For 6 crystals of space group I4/m that contain oxygen, the formation energy and lattice parameter a below were calculated with revPBE in SIESTA.

```
crystal    formation energy (eV/atom)   a (Å)
Sr2NbRuO6                      -2.473  5.6803
Sr2ZrRuO6                      -2.493  5.7492
Ca4ZnO5                        -2.595  7.5422
Mg4ZnO5                        -2.380  6.8327
Ca2NbRuO6                      -2.410  5.5432
ZnCd4O5                        -1.061  7.4720
```

No clear link between lattice parameter a and formation energy appears in these data. A near-equal lattice parameter a (7.5422 Å against 7.4720 Å) does not give Ca4ZnO5 and ZnCd4O5 a similar formation energy. It is -2.595 eV/atom for Ca4ZnO5 and -1.061 eV/atom for ZnCd4O5.

Calculations of this kind do not establish that all these crystals can be made, and some are known only on paper.